### Crystals of space group Pm: band gap, effective electron mass and formation energy

This table gathers calculated band gap, effective electron mass and formation energy for 15 crystals of space group Pm. The calculations were done in VASP with PBE+D3(BJ).

| crystal | band gap (eV) | electron mass (mₑ) | formation energy (eV/atom) |
|---|---|---|---|
| Al4Ga2Sb3As3 | 0.44 | 0.065 | −0.19 |
| Bi3SbTe3Se3 | 0.34 | 0.114 | −0.26 |
| GaInSeS | 0.70 | 0.120 | −0.56 |
| Al4Ga2Sb3P3 | 0.38 | 0.174 | −0.22 |
| GaInS2 | 1.05 | 0.188 | −0.64 |
| Au2PH2Cl | 0.63 | 0.243 | 0.08 |
| Sb8TeSe5S6 | 0.71 | 0.295 | −0.30 |
| Bi4Se3SCl4 | 1.70 | 0.343 | −0.73 |
| Sb4S4I3Br | 1.46 | 0.344 | −0.56 |
| Bi4SeS3Cl4 | 1.72 | 0.462 | −0.77 |
| Bi4S4BrCl3 | 1.82 | 0.480 | −0.77 |
| PtSn3Se3S5 | 0.43 | 0.567 | −0.45 |
| CdGeI4 | 1.81 | 0.627 | −0.75 |
| Mo4Te3SeS4 | 0.65 | 0.668 | −0.67 |
| ZrHfSn2S8 | 0.85 | 0.744 | −1.08 |

The effective electron mass spans from 0.065 mₑ for Al4Ga2Sb3As3 to 0.744 mₑ for ZrHfSn2S8. As a rule of thumb for this table, the formation energy is lower in crystals whose effective electron mass is larger. Not every pair fits. PtSn3Se3S5 has an effective electron mass of 0.567 mₑ and Bi4Se3SCl4 one of 0.343 mₑ, so the effective electron mass of PtSn3Se3S5 is larger, but the formation energy of PtSn3Se3S5 is higher: −0.45 eV/atom, compared with −0.73 eV/atom for Bi4Se3SCl4. The 4 crystals that contain gallium have a mean effective electron mass of 0.137 mₑ, the others one of 0.444 mₑ.